**Point defects in crystals that contain boron: maximum gap near the Fermi level, change in volume per atom and distance to the site's neighbours**

This page gathers maximum gap near the Fermi level, change in volume per atom and distance to the site's neighbours for 9 point defects in crystals that contain boron. None of these numbers are measured. They come from GFN1-xTB calculations run in tblite.

```
crystal	crystal structure	defect	max. gap near the Fermi level (eV)	change in volume (%)	mean distance to neighbours (Å)
B6PN5	P31m	16.7% C	5.6	-1.988	1.62
B2PN	Cm	O-doped, cell of 32 atoms	1.3	-0.647	1.84
GaB4P2N3	R3m	Al-doped, cell of 40 atoms	0.8	-0.398	1.88
BN	zinc blende	C-doped, cell of 54 atoms	9.5	0.522	1.58
B6AsP5	Cm	10% Si	1.7	1.273	1.98
B5As2P3	Imm2	Se-doped, cell of 30 atoms	1.8	1.513	2.12
BP	I-4m2	Ge-doped, +1.5% biaxial strain in the (001) plane, cell of 32 atoms	1.1	2.346	2.32
BAs	zinc blende	Zn-doped, cell of 32 atoms	1.0	3.966	2.27
GaB5As6	Pmm2	Zn-doped, cell of 24 atoms	0.2	4.848	2.33
```

Among these crystals, Zn-doped GaB5As6 has the largest change in volume per atom (4.848 %) and B6PN5 with 16.7% C the smallest (−1.988 %). On the whole, a larger change in volume per atom goes with a larger distance to the site's neighbours in this table. Expect some exceptions. The tendency does not hold for C-doped BN and O-doped B2PN. The change in volume per atom of C-doped BN is 0.522 % and that of O-doped B2PN is −0.647 %, but the distance to the site's neighbours of C-doped BN (1.58 Å) is smaller than that of O-doped B2PN (1.84 Å). The mean change in volume per atom is −0.628 % for the 4 crystals that contain nitrogen and 2.789 % for all others.